### Computed effective electron mass and mean nearest-neighbour distance for a set of crystals that contain boron

The table contains 9 crystals that contain boron. For each crystal it shows the effective electron mass and mean nearest-neighbour distance, calculated with r2SCAN+rVV10 in the unnamed code.

```
crystal      structure  electron mass (mₑ)  mean nearest-neighbour distance (Å)
AlB3N4            C2/m                0.90                                1.495
LaGaB2O6            R3                0.65                                1.541
AlB2PN2           Amm2                0.39                                1.572
Ga2B2AsN3         Pmm2                0.36                                1.709
B6P5N            P-62m                0.21                                1.719
AlInBN3           P3m1                0.28                                1.753
YAlBN3            P3m1                0.26                                1.785
GaBP2            P-6m2                0.35                                2.079
BSb        zinc blende                0.32                                2.267
```

As a rule of thumb for this table, the larger the effective electron mass, the smaller the mean nearest-neighbour distance. Not every pair of crystals follows it. GaBP2 and B6P5N do not follow this tendency. GaBP2 has the larger effective electron mass (0.35 mₑ against 0.21 mₑ), but its mean nearest-neighbour distance is larger (2.079 Å against 1.719 Å). BSb has the largest mean nearest-neighbour distance, 2.267 Å. AlB3N4 has the smallest, 1.495 Å.

These calculations say nothing about whether every crystal listed can actually be made. Some are known only from calculations.